### Calculated change in volume per atom and distance to the site's neighbours for arsenic-doped crystals

For 13 arsenic-doped crystals I give here the change in volume per atom and distance to the site's neighbours. The values come from my own calculations with SevenNet-l3i5+D3(BJ), run in SevenNet 0.13.0.

| crystal | crystal structure | defect | change in volume (%) | mean distance to neighbours (Å) |
|---|---|---|---|---|
| BN | wurtzite | As-doped, cell of 72 atoms | 1.95 | 1.93 |
| BP | I-4m2 | As-doped, +1.6% biaxial strain in the (001) plane, cell of 32 atoms | 0.77 | 2.08 |
| Pd3P2S8 | P-3m1 | As-doped, cell of 26 atoms | 2.01 | 2.22 |
| Al4TeSe2S | P3m1 | As-doped, cell of 32 atoms | −0.01 | 2.41 |
| CsPt2Se3 | R-3m | As-doped, cell of 24 atoms | −0.07 | 2.44 |
| CuInS2 | P-4m2 | As-doped, cell of 32 atoms | 0.75 | 2.44 |
| WS2 | P6_3/mmc | As-doped, cell of 24 atoms | 0.69 | 2.51 |
| ZnSe2 | Pa-3 | As-doped, cell of 24 atoms | −0.45 | 2.52 |
| WMoSe4 | P-6m2 | As-doped, cell of 24 atoms | −0.22 | 2.53 |
| W3MoTe2Se6 | P3m1 | As-doped, cell of 36 atoms | −0.66 | 2.54 |
| In2TeSe | R3m | As-doped, cell of 28 atoms | −0.87 | 2.67 |
| SnSeS | P3m1 | As-doped, cell of 27 atoms | −0.88 | 2.71 |
| RbLuSe2 | R-3m | As-doped, cell of 28 atoms | 0.19 | 2.80 |

On the whole, the distance to the site's neighbours is smaller where the change in volume per atom is larger. The distance to the site's neighbours of As-doped RbLuSe2 is larger than that of As-doped ZnSe2 (2.80 Å against 2.52 Å), even though As-doped RbLuSe2 has the larger change in volume per atom (0.19 % against −0.45 %). As-doped WS2 and As-doped Al4TeSe2S depart from the tendency as well. Although As-doped WS2 has the larger change in volume per atom of the two (0.69 % versus −0.01 %), its distance to the site's neighbours (2.51 Å) is larger than that of As-doped Al4TeSe2S (2.41 Å). Of the crystals listed, As-doped RbLuSe2 has the largest distance to the site's neighbours, 2.80 Å, and As-doped BN the smallest, 1.93 Å. Taking only the 8 crystals that contain selenium, I get a mean distance to the site's neighbours of 2.58 Å. For the rest the mean is 2.24 Å.